### Distance to the site's neighbours, substitution energy and maximum gap near the Fermi level of tin-doped crystals that contain selenium

For 7 tin-doped crystals that contain selenium, the distance to the site's neighbours, substitution energy and maximum gap near the Fermi level given below were obtained from r2SCAN+D3(BJ) calculations carried out in the unnamed plane-wave code.

```
crystal      crystal structure                      defect  mean distance to neighbours (Å)  substitution energy (eV)  max. gap near the Fermi level (eV)
GaIn2Se3                    P1  Sn-doped, cell of 36 atoms                             2.73                      1.58                                 0.6
InSe                       R3m  Sn-doped, cell of 28 atoms                             2.78                      1.55                                 0.5
AlCuSe2                  I-42d  Sn-doped, cell of 32 atoms                             2.58                      3.37                                 0.5
Ga2AgAsSe2               I-4m2  Sn-doped, cell of 30 atoms                             2.70                      1.33                                 0.2
Al3CuP2Se2               P-4m2  Sn-doped, cell of 32 atoms                             2.56                      3.04                                 0.9
Bi3SbTe3Se3                 Cm  Sn-doped, cell of 30 atoms                             3.01                      0.26                                 0.4
Cu3PSe4                  I-42m  Sn-doped, cell of 40 atoms                             2.54                     −1.00                                 0.2
```

- A larger maximum gap near the Fermi level is, for most entries, accompanied by a higher substitution energy.
- Sn-doped GaIn2Se3 and Sn-doped AlCuSe2 run counter to this tendency. With 0.6 eV, Sn-doped GaIn2Se3 has a larger maximum gap near the Fermi level than Sn-doped AlCuSe2 with 0.5 eV, but a lower substitution energy: 1.58 eV compared with 3.37 eV.
- With 3.37 eV, Sn-doped AlCuSe2 has the highest substitution energy of all entries, whereas the substitution energy of Sn-doped Cu3PSe4, −1.00 eV, is the lowest.

Only neutral defects are treated, and their energies assume that atoms are exchanged with the pure elements.